### Results on band gaps for crystals that contain yttrium

This report covers 10 crystals that contain yttrium. Their band gaps were obtained from HSE06@PBE calculations carried out in GPAW and are given in the following table. Prior to these calculations, the crystal structures had been relaxed with PBEsol. The column for mean atomic mass requires no calculation, since it is determined by the formula.

| crystal | structure | band gap (eV) | mean atomic mass (u) |
|---|---|---|---|
| YAgTe2 | P-42_1m | 1.637 | 113.0 |
| YTlBr4 | Cmmm | 3.930 | 102.2 |
| Y2Se2S | P-6m2 | 1.821 | 73.6 |
| Y2Hf2O7 | Fd-3m | 4.934 | 58.8 |
| YTaO4 | C2/c | 5.894 | 55.6 |
| CsRbNaYCl6 | F-43m | 6.637 | 54.3 |
| Y3TaO7 | Cmcm | 5.451 | 50.9 |
| YNbO4 | P2_1/c | 4.122 | 41.0 |
| Na2YS2F | Cmmm | 2.421 | 36.3 |
| YH2F | P6/mmm | 2.260 | 27.5 |

A comparison of mean atomic mass and band gap across the table reveals no clear trend.